**Calculated density and mean nearest-neighbour distance for crystals of two elements**

We have now calculated the density and mean nearest-neighbour distance for 9 crystals of two elements, using PET-MAD-S 1.6 in UPET 0.3.1, and the results are collected in the table.

| crystal | structure | density (g/cm³) | mean nearest-neighbour distance (Å) |
|---|---|---|---|
| Pb2O3 | Cmcm | 9.985 | 2.2429 |
| VP | NiAs type | 5.119 | 2.3847 |
| CuSe2 | Pnnm | 6.265 | 2.4135 |
| AlCu | P2/m | 5.699 | 2.5492 |
| SnS | Pnma | 4.939 | 2.6408 |
| AlAg | Pbcm | 6.832 | 2.7344 |
| RuSn2 | I4/mcm | 9.604 | 2.7851 |
| Ta3Nb | Fm-3m | 14.514 | 2.8693 |
| TeSe | P4/mmm | 6.252 | 2.9477 |

Knowing the density of a crystal in this table tells us little about its mean nearest-neighbour distance. The density barely separates CuSe2 from TeSe, at 6.265 g/cm³ and 6.252 g/cm³, while the mean nearest-neighbour distance does, at 2.4135 Å and 2.9477 Å.